### Crystals that contain vanadium: shear modulus and minimum optical phonon frequency

Below are the shear modulus and minimum optical phonon frequency of 13 crystals that contain vanadium. They were calculated, not measured. The method was MACE-MPA-0, and the program was MACE 0.3.16. The mean atomic mass depends only on the formula. It is not an output of the calculations.

```
crystal     structure  mean atomic mass (u)  shear modulus (GPa)  min. optical phonon at Γ (cm⁻¹)
Cs4VInP4         I222                  82.1                 6.76                               40
Zr2VRu3Si3       Amm2                  69.0                86.16                              112
ZrTiV4Si12         P2                  37.8               125.07                              152
VFe3N           Pm-3m                  46.5                95.46                               86
Hf2VMoO8         Cmm2                  52.7                79.70                               80
YV2BiO8           I-4                  44.0                50.59                               76
VMn2Al        Heusler                  47.0                86.57                              211
NbVWSi6          Fmm2                  55.1               144.45                              134
V2TeSe           C2/m                  77.1                29.09                              -48
VMoSn2S8         C2/m                  53.4                22.45                             -118
VCu3             Pmmn                  60.4                51.59                              111
Zr2VN3           Immm                  45.9               113.34                               93
VInCd2O6         C2/m                  48.7                64.06                               46
```

The table shows a tendency. A higher minimum optical phonon frequency usually comes with a higher shear modulus. An exception appears with Zr2VRu3Si3 and VFe3N. With 112 cm⁻¹, Zr2VRu3Si3 has the higher minimum optical phonon frequency, while VFe3N has 86 cm⁻¹. The shear modulus of Zr2VRu3Si3, 86.16 GPa, is lower than the 95.46 GPa of VFe3N. Taken together, the 3 crystals that contain silicon average 133 cm⁻¹ in minimum optical phonon frequency. The remaining crystals average 58 cm⁻¹.

The phonon table lists imaginary frequencies as negative numbers. Each such entry shows that the structure is not stable in this form.